Listed are 20 crystals of space group P3m1 with their density and elastic constant C12, as calculated by MACE-MPA-0 in MACE.

```
crystal      density (g/cm³)  C12 (GPa)
ZnPbSeS                 5.61         25
CaBeSeS                 2.77         31
Mg2Zn3CdTe6             4.77         32
AlGa4InSb6              5.17         35
AlGaBi2                 6.47         35
Si2Ge3Sn                4.52         44
CdZnS2                  4.34         45
Ge7C                    5.23         46
Al2InAs3                4.32         48
In6As3P2N               5.23         55
GaCuS2                  4.24         57
AlIn5Pt3               10.00         71
CaZn2Cd3O6              5.36         74
ZrTaC                  10.40         98
MgCd2Cu3O6              5.68        123
WMoGeC                 11.83        150
Cr2AlWN4                8.64        168
Ta3Nb4VC4              10.28        172
Co3Rh2Ru               10.51        172
TaV4CN4                 8.02        188
```

- A general tendency is seen: as the density becomes higher, the elastic constant C12 mostly becomes higher too.
- An exception is seen for ZnPbSeS and GaCuS2: ZnPbSeS has the higher density of the two (5.61 g/cm³ against 4.24 g/cm³), yet its elastic constant C12 is lower (25 GPa against 57 GPa).
- A further exception is found for AlGaBi2 and Al2InAs3: AlGaBi2 has the higher density (6.47 g/cm³ against 4.32 g/cm³), yet its elastic constant C12 is lower (35 GPa against 48 GPa).
- If the table is divided, the 3 crystals that contain tantalum give a mean density of 9.57 g/cm³, and the others give 6.16 g/cm³.
- The highest density in the table is found for WMoGeC (11.83 g/cm³), the lowest for CaBeSeS (2.77 g/cm³).
- A similar density does not imply a similar elastic constant C12: ZnPbSeS and MgCd2Cu3O6, with 5.61 g/cm³ and 5.68 g/cm³, have an elastic constant C12 of 25 GPa and 123 GPa, respectively.

These results do not show that every crystal listed can be made. Some of them exist only on paper.